# Results for films that contain molybdenum: work function and density of states near the Fermi level

Each of the 15 films that contain molybdenum in the table has been treated with r2SCAN in VASP, and the work function and density of states near the Fermi level given there are the results of these calculations. Relaxation of the crystal structures had been carried out with PBE before the present calculations.

\begin{tabular}{lrrrr}
\hline
crystal & crystal structure & film & work function (eV) & DOS within 0.2 eV of the Fermi level (states/eV per atom) \\
\hline
W2MoN3(10-10) & P-62m & 17.2 Å & 4.6 & 0.52 \\
IrMo(110) & Pmma & 10.6 Å & 4.5 & 0.83 \\
TiCo2MoSi2(100) & Pmn2\_1 & 5.4 Å & 4.6 & 1.04 \\
CoMo2S4(001) & C2/m & 5.4 Å & 5.2 & 0.90 \\
MoAsP(010) & Cmc2\_1 & 5.8 Å & 4.9 & 0.69 \\
Mo3B2(100) & P4/mbm & 9.0 Å & 4.4 & 0.43 \\
MoGeO4(010) & Cmmm & 13.4 Å & 5.4 & 0.24 \\
WMo6(110) & C2/m & 8.7 Å & 4.3 & 0.86 \\
W3MoSi8(010) & Cmmm & 3.9 Å & 4.6 & 1.03 \\
Ni3Mo(100) & Pmmn & 6.4 Å & 5.0 & 0.99 \\
TiMoGe2(010) & P-6m2 & 7.6 Å & 4.1 & 0.75 \\
Ti2Mo2CN(100) & Imm2 & 4.2 Å & 3.8 & 0.61 \\
HfMoCN(11-20) & P3m1 & 6.0 Å & 4.0 & 0.56 \\
Zr3MoN4(11-20) & P-6m2 & 4.7 Å & 3.7 & 0.58 \\
MoN(11-20) & WC type & 7.2 Å & 4.4 & 0.61 \\
\hline
\end{tabular}

Of the crystals listed, TiCo2MoSi2(100) has the highest density of states near the Fermi level, at 1.04 states/eV per atom, and MoGeO4(010) the lowest, at 0.24 states/eV per atom. In this set, knowing the density of states near the Fermi level of a crystal says little about its work function.